Crystals that contain yttrium, formation energy, density and mean nearest-neighbour distance

The formation energy, density and mean nearest-neighbour distance in this table come from PBEsol calculations in GPAW and cover 12 crystals that contain yttrium.

| crystal | formation energy (eV/atom) | density (g/cm³) | mean nearest-neighbour distance (Å) |
|---|---|---|---|
| YAl (CsCl type) | -0.443 | 4.25 | 3.087 |
| LaYRh2As2 (Imm2) | -1.103 | 7.87 | 2.635 |
| Y3SiGeF (Pmm2) | -1.223 | 4.69 | 2.577 |
| Y3InP3N (P4/mmm) | -1.012 | 5.04 | 2.700 |
| Y2ScAlN4 (I4/mmm) | -1.515 | 5.14 | 2.264 |
| YSc2InN4 (Cccm) | -1.413 | 5.92 | 2.256 |
| YNbSe4 (P-4m2) | -0.925 | 5.85 | 2.682 |
| LaYAg2W4O16 (C2) | -2.289 | 7.62 | 1.910 |
| Y2CdSe4 (spinel) | -1.510 | 5.16 | 2.692 |
| YHg (R-3m) | -0.436 | 8.96 | 3.102 |
| Y2C3N6 (C2/m) | -0.853 | 3.63 | 1.425 |
| YSc (WC type) | 0.049 | 4.07 | 3.320 |

As a rule, the higher the formation energy, the larger the mean nearest-neighbour distance, although the trend is not strict. One case against the trend: for Y2C3N6 the formation energy is -0.853 eV/atom and the mean nearest-neighbour distance is 1.425 Å, for Y2CdSe4 the formation energy is -1.510 eV/atom and the mean nearest-neighbour distance is 2.692 Å. The higher formation energy here comes with the smaller mean nearest-neighbour distance. Formation energy ranges from -2.289 eV/atom for LaYAg2W4O16 up to 0.049 eV/atom for YSc.